Calculations with HSE06 in the unnamed plane-wave code were performed for 8 point defects in crystals that contain silver, and the resulting change in volume per atom, distance to the site's neighbours and gap between filled and empty levels are collected in the table below.

```
crystal	crystal structure	defect	change in volume (%)	mean distance to neighbours (Å)	gap between filled and empty levels (eV)
Cu2AgPS4	Pmn2_1	Au-doped, cell of 32 atoms	1.976	2.6486	2.559
GaInCuAgTe4	I-4	12.5% Hg	0.422	2.7996	0.000
CdAg2SnSeS3	Cm	Zn-doped, cell of 32 atoms	-0.343	2.4170	0.000
AlAgS2	P3m1	5.56% Se	0.929	2.4870	2.736
InCdAgSe3	Cm	Au-doped, cell of 36 atoms	-0.675	2.6639	0.000
AgGaS2	I-42d	25% In	3.387	2.4611	2.015
CdAg2SiS4	Pmn2_1	Ga-doped, cell of 32 atoms	0.625	2.2760	0.000
GaCd2AgTe4	I-42m	In-doped, cell of 32 atoms	1.254	2.7952	1.307
```

Averaged over the 4 crystals that contain cadmium, the gap between filled and empty levels is 0.327 eV, and averaged over the others, 1.828 eV. A larger gap between filled and empty levels tends to go with a larger change in volume per atom in this table. AlAgS2 with 5.56% Se and AgGaS2 with 25% In run against this tendency. Although AlAgS2 with 5.56% Se has the larger gap between filled and empty levels (2.736 eV, compared with 2.015 eV for AgGaS2 with 25% In), its change in volume per atom of 0.929 % is smaller than the 3.387 % of AgGaS2 with 25% In.